# Lattice parameter c, density and volume per atom of crystals of the WC type

Below you'll find lattice parameter c, density and volume per atom for 16 crystals of the WC type. These are calculated values. I used SIESTA with AM05. I didn't calculate the mean atomic mass. It's taken from the formula of each crystal.

| crystal | c (Å) | density (g/cm³) | mean atomic mass (u) | volume per atom (Å³) |
|---|---|---|---|---|
| HfS | 3.411 | 10.5 | 105 | 16.626 |
| WN | 2.881 | 16.3 | 99 | 10.098 |
| WC | 2.829 | 15.8 | 98 | 10.301 |
| TaN | 2.870 | 15.2 | 97 | 10.617 |
| SnS | 3.768 | 5.2 | 75 | 24.018 |
| InN | 2.931 | 8.0 | 64 | 13.289 |
| NbP | 3.322 | 6.6 | 62 | 15.574 |
| ZrS | 3.433 | 5.9 | 62 | 17.300 |
| TiZn | 4.758 | 6.3 | 57 | 14.970 |
| TiCu | 4.516 | 6.7 | 56 | 13.744 |
| MoN | 2.828 | 9.2 | 55 | 9.917 |
| NbN | 2.860 | 8.3 | 53 | 10.676 |
| TiCo | 3.795 | 6.8 | 53 | 12.967 |
| TiNi | 4.036 | 6.7 | 53 | 13.109 |
| TiAl | 4.622 | 3.8 | 37 | 16.275 |
| VN | 2.629 | 6.4 | 32 | 8.391 |

Crystals with a larger volume per atom mostly have a larger lattice parameter c as well. It's a tendency, not a rule. TiZn and SnS are a counterexample. With 24.018 Å³ against 14.970 Å³, SnS has the larger volume per atom. But its lattice parameter c is smaller: 3.768 Å, against 4.758 Å for TiZn. The 5 crystals that contain titanium have a mean lattice parameter c of 4.345 Å. The others average 3.069 Å.